In this table, 14 crystals of space group C222 that contain carbon appear with their lattice parameter c and density. None of the numbers were measured. All were calculated with MACE-MPA-0 in MACE.

```json
[
  {"crystal": "Hf2CO6", "c (Å)": 6.0093, "density (g/cm³)": 4.9},
  {"crystal": "SiC2O6", "c (Å)": 5.0232, "density (g/cm³)": 2.7},
  {"crystal": "Ge2CO6", "c (Å)": 5.4366, "density (g/cm³)": 3.5},
  {"crystal": "Ta4W4SiCN4", "c (Å)": 6.2762, "density (g/cm³)": 15.0},
  {"crystal": "ZrC2O6", "c (Å)": 5.6630, "density (g/cm³)": 3.1},
  {"crystal": "GeC2O6", "c (Å)": 5.0910, "density (g/cm³)": 3.3},
  {"crystal": "Si2CO6", "c (Å)": 5.2745, "density (g/cm³)": 2.6},
  {"crystal": "Cr8CN3", "c (Å)": 5.4545, "density (g/cm³)": 6.8},
  {"crystal": "Ti8C3N", "c (Å)": 5.9658, "density (g/cm³)": 4.5},
  {"crystal": "Ta4Nb4SiCN4", "c (Å)": 6.4021, "density (g/cm³)": 10.9},
  {"crystal": "Ti8CN3", "c (Å)": 5.9188, "density (g/cm³)": 4.7},
  {"crystal": "Ti2CO6", "c (Å)": 5.6323, "density (g/cm³)": 2.5},
  {"crystal": "Zr4Ta4SiCN4", "c (Å)": 6.6086, "density (g/cm³)": 10.1},
  {"crystal": "Ge2Te6C", "c (Å)": 7.6665, "density (g/cm³)": 4.1}
]
```

Crystals with a larger lattice parameter c mostly have a higher density as well, though the rule does not hold for every pair. Not every pair follows this. Ti2CO6 has a larger lattice parameter c than GeC2O6, 5.6323 Å against 5.0910 Å, yet its density is lower: 2.5 g/cm³ against 3.3 g/cm³.

The 3 crystals that contain tantalum have a mean density of 12.0 g/cm³. For the others, the mean is 3.9 g/cm³. Of all entries, Ta4W4SiCN4 has the highest density (15.0 g/cm³) and Ti2CO6 the lowest (2.5 g/cm³). Whether every crystal listed here can actually be made is not something these calculations show, and some are known only on paper.